# A table of crystals that contain sulfur with their mean nearest-neighbour distance, elastic constant C11 and elastic constant C13

Below are the mean nearest-neighbour distance, elastic constant C11 and elastic constant C13 of 10 crystals that contain sulfur. We calculated them with PET-MAD-S 1.6+D3(BJ), using UPET.

<table>
<tr><th>crystal</th><th>structure</th><th>mean nearest-neighbour distance (Å)</th><th>C11 (GPa)</th><th>C13 (GPa)</th></tr>
<tr><td>Hf4SeS7</td><td>P3m1</td><td>2.5510</td><td>136</td><td>9.25</td></tr>
<tr><td>Hf2Se3S</td><td>P3m1</td><td>2.6229</td><td>124</td><td>11.01</td></tr>
<tr><td>In8Te2Se5S</td><td>P3m1</td><td>2.6792</td><td>65</td><td>12.37</td></tr>
<tr><td>Ge4SeS7</td><td>P3m1</td><td>2.4193</td><td>144</td><td>12.56</td></tr>
<tr><td>SnSeS</td><td>P3m1</td><td>2.6280</td><td>116</td><td>14.47</td></tr>
<tr><td>HfTiS4</td><td>I-4</td><td>2.2831</td><td>25</td><td>15.82</td></tr>
<tr><td>ZnAlInS4</td><td>I-4</td><td>2.3017</td><td>67</td><td>35.09</td></tr>
<tr><td>AlGaAg2S4</td><td>I-4</td><td>2.3285</td><td>87</td><td>56.80</td></tr>
<tr><td>AlCd2AgS4</td><td>I-42m</td><td>2.3583</td><td>82</td><td>58.36</td></tr>
<tr><td>Be2GaCuS4</td><td>I-42m</td><td>2.1593</td><td>131</td><td>72.21</td></tr>
</table>

The elastic constant C11 ranges from 25 GPa for HfTiS4 to 144 GPa for Ge4SeS7. These crystals show no clear relation between elastic constant C11 and elastic constant C13.